The table below lists mean nearest-neighbour distance, density and density of states near the Fermi level for 15 crystals of space group C2/m, all calculated with PBE in VASP.

| crystal | mean nearest-neighbour distance (Å) | density (g/cm³) | DOS within 0.2 eV of the Fermi level (states/eV per atom) |
|---|---|---|---|
| Hf2Ti3N5 | 2.1280 | 9.0 | 0.398 |
| Ba2TiRuO6 | 2.1432 | 6.4 | 0.284 |
| Sc5PN4 | 2.2372 | 4.0 | 0.096 |
| ZrHf3C2N2 | 2.2825 | 11.5 | 0.239 |
| Zr3HfC4 | 2.3396 | 8.0 | 0.147 |
| Ga4Ni3 | 2.4368 | 7.3 | 0.474 |
| Si2Pb | 2.4682 | 5.5 | 0.095 |
| TaCu | 2.5094 | 13.1 | 0.722 |
| Al2NiAg | 2.5638 | 6.2 | 0.382 |
| FeCo2Te4 | 2.5646 | 8.2 | 0.678 |
| Fe2Ni3Pt3 | 2.5724 | 13.8 | 1.056 |
| MgZn2 | 2.7671 | 5.1 | 0.297 |
| GeSn | 2.7812 | 6.7 | 0.465 |
| AgAu3Pd4 | 2.8472 | 14.1 | 0.608 |
| In2Sn5 | 3.2403 | 6.9 | 0.516 |

Looking at the density of states near the Fermi level, Fe2Ni3Pt3 sits at the top with 1.056 states/eV per atom, while Si2Pb is at the bottom with 0.095 states/eV per atom. On the whole, the density follows the density of states near the Fermi level: a crystal with a higher density of states near the Fermi level usually has a higher density. The tendency does not hold for GeSn compared with ZrHf3C2N2. Although the density of states near the Fermi level of GeSn is higher, at 0.465 states/eV per atom against 0.239 states/eV per atom, its density of 6.7 g/cm³ is lower than the 11.5 g/cm³ of ZrHf3C2N2. A further counterexample: Al2NiAg has a higher density of states near the Fermi level than Zr3HfC4, 0.382 states/eV per atom compared with 0.147 states/eV per atom, and still its density (6.2 g/cm³) is lower than that of Zr3HfC4 (8.0 g/cm³). A mean density of states near the Fermi level of 0.637 states/eV per atom holds for the 3 crystals that contain nickel, while the rest average 0.379 states/eV per atom.